Films with (11-20) faces that contain sulfur: minimum direct gap, ionisation energy and surface energy

The minimum direct gap, ionisation energy and surface energy given here for 15 films with (11-20) faces that contain sulfur are computed values. They come from PBE calculations carried out with GPAW 26.7.0.

```json
[
  {"crystal": "MgPbSeS(11-20)", "crystal structure": "R3m", "film": "8.1 Å", "minimum direct gap (eV)": 2.06, "ionisation energy (eV)": 5.17, "surface energy (J/m²)": 0.295},
  {"crystal": "Zn2SeS(11-20)", "crystal structure": "R3m", "film": "5.9 Å", "minimum direct gap (eV)": 2.14, "ionisation energy (eV)": 5.86, "surface energy (J/m²)": 0.379},
  {"crystal": "CuInS2(11-20)", "crystal structure": "P3m1", "film": "5.9 Å", "minimum direct gap (eV)": 0.50, "ionisation energy (eV)": 5.04, "surface energy (J/m²)": 0.308},
  {"crystal": "SnPb2Se2S(11-20)", "crystal structure": "P3m1", "film": "4.3 Å", "minimum direct gap (eV)": 1.55, "ionisation energy (eV)": 4.69, "surface energy (J/m²)": 0.145},
  {"crystal": "CdS(11-20)", "crystal structure": "wurtzite", "film": "10.5 Å", "minimum direct gap (eV)": 1.71, "ionisation energy (eV)": 6.06, "surface energy (J/m²)": 0.324},
  {"crystal": "ZnS(11-20)", "crystal structure": "P6_3mc", "film": "9.6 Å", "minimum direct gap (eV)": 2.47, "ionisation energy (eV)": 6.15, "surface energy (J/m²)": 0.400},
  {"crystal": "CdHgS2(11-20)", "crystal structure": "P3m1", "film": "8.4 Å", "minimum direct gap (eV)": 1.36, "ionisation energy (eV)": 5.95, "surface energy (J/m²)": 0.226},
  {"crystal": "NaLiAl2S4(11-20)", "crystal structure": "P3m1", "film": "7.7 Å", "minimum direct gap (eV)": 2.43, "ionisation energy (eV)": 5.83, "surface energy (J/m²)": 0.072},
  {"crystal": "SnPbTeS(11-20)", "crystal structure": "R3m", "film": "6.6 Å", "minimum direct gap (eV)": 0.70, "ionisation energy (eV)": 4.45, "surface energy (J/m²)": 0.327},
  {"crystal": "Ga2CS(11-20)", "crystal structure": "R3m", "film": "8.8 Å", "minimum direct gap (eV)": 0.71, "ionisation energy (eV)": 4.98, "surface energy (J/m²)": 0.967},
  {"crystal": "Mg2SeS(11-20)", "crystal structure": "P3m1", "film": "10.4 Å", "minimum direct gap (eV)": 3.03, "ionisation energy (eV)": 6.29, "surface energy (J/m²)": 0.454},
  {"crystal": "Cd3SeS2(11-20)", "crystal structure": "P3m1", "film": "4.3 Å", "minimum direct gap (eV)": 2.01, "ionisation energy (eV)": 5.92, "surface energy (J/m²)": 0.249},
  {"crystal": "LiAlS2(11-20)", "crystal structure": "R3m", "film": "9.5 Å", "minimum direct gap (eV)": 2.33, "ionisation energy (eV)": 5.94, "surface energy (J/m²)": 0.311},
  {"crystal": "CdHg2Te2S(11-20)", "crystal structure": "P3m1", "film": "4.5 Å", "minimum direct gap (eV)": 1.56, "ionisation energy (eV)": 5.35, "surface energy (J/m²)": 0.088},
  {"crystal": "NaBiS2(11-20)", "crystal structure": "R-3m", "film": "6.1 Å", "minimum direct gap (eV)": 0.55, "ionisation energy (eV)": 4.55, "surface energy (J/m²)": 0.608}
]
```

- The minimum direct gap of Mg2SeS(11-20) is the largest in this set, at 3.03 eV. At the other end, CuInS2(11-20) has a minimum direct gap of 0.50 eV.
- Sorting by minimum direct gap roughly sorts the crystals by ionisation energy as well. Where the minimum direct gap is larger, the ionisation energy is usually higher.
- MgPbSeS(11-20) and CdHgS2(11-20) run against this trend. MgPbSeS(11-20) has the larger minimum direct gap (2.06 eV against 1.36 eV). Yet its ionisation energy is lower, at 5.17 eV against 5.95 eV.
- Splitting the table helps here. The 5 crystals that contain selenium average 2.16 eV in minimum direct gap, and the rest average 1.43 eV.